Lattice parameter a, formation energy and density of crystals of space group P4mm that contain fluorine

Calculations with PBE+D3(BJ) in VASP gave the lattice parameter a, formation energy and density of 12 crystals of space group P4mm that contain fluorine, which are collected in the table. The mean atomic mass requires no calculation of the kind described here. It is fixed by the formula.

```
crystal	mean atomic mass (u)	a (Å)	formation energy (eV/atom)	density (g/cm³)
AlCuCl2F2	33	3.55	-1.773	3.27
InCuCl2F2	48	3.63	-1.277	4.70
ScCuBr2F2	51	3.64	-2.125	4.58
CuSbBr2F2	64	3.74	-1.205	5.38
LiSbBr2F2	54	3.79	-1.723	4.63
AuSbBr2F2	86	3.81	-1.125	6.67
ScCuI2F2	67	3.87	-2.029	5.20
AgSbBr2F2	71	3.87	-1.284	5.60
Ca2CdSnF8	39	4.34	-2.925	4.25
Ca2SnPbF8	47	4.35	-3.021	5.00
Sr2SnPbF8	54	4.42	-3.100	5.52
Ba2SnPbF8	63	4.49	-3.124	5.84
```

Among these crystals the lattice parameter a is largest for Ba2SnPbF8 (4.49 Å) and smallest for AlCuCl2F2 (3.55 Å). The data indicate that a lower formation energy is usually found alongside a larger lattice parameter a.

An exception is found in AuSbBr2F2 and AlCuCl2F2: the lattice parameter a of AuSbBr2F2 is larger (3.81 Å against 3.55 Å), but its formation energy of -1.125 eV/atom is higher than the -1.773 eV/atom of AlCuCl2F2. Averaged over the 4 crystals that contain tin, the lattice parameter a is 4.40 Å, against 3.74 Å for the remaining crystals.